Electron affinity and minimum direct gap across films with (110) faces

This table gives electron affinity and minimum direct gap for 14 films with (110) faces. Calculations done in GPAW at the PBEsol level.

```
crystal        crystal structure                    film  electron affinity (eV)  minimum direct gap (eV)
ZnSiAs2(110)               I-42d                   7.9 Å                   4.563                    0.842
MgZnSe2(110)               I-42d                   4.1 Å                   3.396                    2.735
AgCl(110)              rock salt                  15.4 Å                   4.710                    0.821
In2AsN(110)                    –   9 Å, N at the surface                   4.707                    0.169
LiCl(110)              rock salt                  16.1 Å                   1.481                    5.147
Ge(110)                     Ia-3         7.4 Å, H-capped                   3.863                    0.585
CsKCl2(110)                    –  9 Å, Cs at the surface                   0.873                    4.002
MgTe2(110)                  Pa-3                  12.4 Å                   3.857                    0.911
CdTe(110)            zinc blende                  18.4 Å                   4.137                    1.092
LiAgCl2(110)              P4/mmm                  13.3 Å                   3.706                    2.812
Sc2Si2O7(110)               C2/m                   5.1 Å                   3.281                    3.761
Sr2InPO6(110)              Fm-3m                   8.2 Å                   4.957                    0.195
Li2S(110)           antifluorite                   6.1 Å                   2.200                    3.260
TaBO4(110)              I4_1/amd                   8.8 Å                   4.668                    3.336
```

Crystals with a larger minimum direct gap mostly have a smaller electron affinity. Not without exceptions. Not all pairs follow. For TaBO4(110), minimum direct gap is 3.336 eV and electron affinity is 4.668 eV. For MgTe2(110), minimum direct gap is 0.911 eV and electron affinity is 3.857 eV. So the larger minimum direct gap comes with the larger electron affinity here. The electron affinity of Sr2InPO6(110) is the largest here, 4.957 eV. That of CsKCl2(110) is the smallest, 0.873 eV. Of these crystals, 3 contain lithium. Their electron affinities average 2.462 eV, against 3.910 eV for the others.